**Maximum gap near the Fermi level and maximum shift of a host atom in copper interstitials**

The table lists maximum gap near the Fermi level and maximum shift of a host atom for 10 copper interstitials. All values were calculated with r2SCAN in VASP.

| crystal | crystal structure | defect | max. gap near the Fermi level (eV) | max. shift of a host atom (Å) |
|---|---|---|---|---|
| NaSbTe2 | R-3m | Cu interstitial, cell of 29 atoms | 0.8 | 0.286 |
| MgSe | rock salt | Cu interstitial, cell of 55 atoms | 2.3 | 0.248 |
| CaCN2 | R-3m | Cu interstitial, cell of 33 atoms | 2.1 | 0.151 |
| Si4SnC5 | R3m | Cu interstitial, cell of 41 atoms | 1.3 | 0.124 |
| Ge5SnN8 | Pm | Cu interstitial, cell of 29 atoms | 1.0 | 0.647 |
| GaInCu2O4 | P-3m1 | Cu interstitial, cell of 33 atoms | 0.5 | 0.354 |
| PbCl2 | fluorite | Cu interstitial, cell of 25 atoms | 0.7 | 1.317 |
| SiGe5N8 | Pm | Cu interstitial, cell of 29 atoms | 2.0 | 0.412 |
| Si | diamond | Cu interstitial, cell of 33 atoms | 0.3 | 0.062 |
| Si3Ge | P-4m2 | Cu interstitial, cell of 33 atoms | 0.3 | 0.048 |

The maximum shift of a host atom ranges from 0.048 Å for the Cu interstitial in Si3Ge to 1.317 Å for the Cu interstitial in PbCl2. No clear link between maximum shift of a host atom and maximum gap near the Fermi level appears here. Split the table into the 4 crystals that contain silicon and the rest. The mean maximum shift of a host atom is 0.162 Å in the first group and 0.500 Å in the second.